This table gathers calculated volume per atom, formation energy and elastic constant C33 for 9 crystals that contain calcium. The calculations were done in UPET 0.3.1 with PET-OMAD-S. Not every crystal in this set is necessarily one that can be made. Calculations like these do not settle that question, and some of the entries exist only on paper.

| crystal | volume per atom (Å³) | formation energy (eV/atom) | C33 (GPa) |
|---|---|---|---|
| CaZrPN (R3m) | 16.38 | -1.38 | 213 |
| CaAl2C2 (P-3m1) | 12.83 | -0.25 | 237 |
| CaHf2W2S6 (P4/mmm) | 18.89 | -0.99 | 115 |
| CaSn2BiAs (P3m1) | 29.73 | -0.26 | 63 |
| Ca2PI (R-3m) | 28.53 | -1.50 | 51 |
| Ca2CdCuS4 (P4/mmm) | 19.89 | -1.14 | 148 |
| CaLaSn6 (P4/mmm) | 26.16 | -0.52 | 69 |
| CaMgTe2 (P3m1) | 38.06 | -1.06 | 43 |
| CaTl2Sn (P4/mmm) | 26.53 | -0.34 | 55 |

The elastic constant C33 spans from 43 GPa for CaMgTe2 to 237 GPa for CaAl2C2. As a rule of thumb for this table, the volume per atom is smaller in crystals whose elastic constant C33 is higher. Not every pair fits. CaSn2BiAs has an elastic constant C33 of 63 GPa and Ca2PI one of 51 GPa, so the elastic constant C33 of CaSn2BiAs is higher, but the volume per atom of CaSn2BiAs is larger: 29.73 Å³, compared with 28.53 Å³ for Ca2PI.